The table below lists the density of states near the Fermi level, change in volume per atom and maximum atomic spin moment of 12 point defects in crystals that contain cobalt, calculated with PBE in the unnamed code.

| crystal | crystal structure | defect | DOS within 0.4 eV of the Fermi level (states/eV per atom) | change in volume (%) | max. spin moment of an atom (μB) |
|---|---|---|---|---|---|
| Ti2FeCo | P4/mmm | 12.5% Mn | 0.666 | -0.25 | 0.826 |
| Co2Cu3 | R-3m | 7.14% Ni | 0.862 | -0.12 | 1.649 |
| V3Co2NiSi3 | P3m1 | Mn-doped, cell of 36 atoms | 0.492 | 0.09 | 0.264 |
| CoNi3O4 | Cmmm | Fe-doped, cell of 32 atoms | 0.757 | 0.27 | 3.663 |
| Fe5Co2 | Fmmm | 12.5% Zn | 0.923 | 0.42 | 2.612 |
| AlCo4SiO8 | F-43m | Zn-doped, cell of 28 atoms | 0.508 | 0.45 | 2.631 |
| TaNb2Co8Ni | Pmm2 | 12.5% Mn | 1.016 | 0.54 | 1.598 |
| CrCo2Si | Heusler | As-doped, cell of 32 atoms | 0.610 | 0.93 | 2.039 |
| Fe6Co6NiPt | P4mm | 8.33% Ru | 0.925 | 1.04 | 2.807 |
| Co2NiSi6 | P-3m1 | 25% Mn | 0.324 | 1.36 | 1.351 |
| Al7Co4Cu3 | P3m1 | 11.1% Cd | 0.645 | 2.20 | 1.532 |
| Co3NiSiGe | Pm | 8.33% Pd | 0.822 | 2.30 | 0.768 |

The change in volume per atom ranges from -0.25 % for Ti2FeCo with 12.5% Mn to 2.30 % for Co3NiSiGe with 8.33% Pd. For the crystals listed, the change in volume per atom and the maximum atomic spin moment appear to be unrelated in any clear way.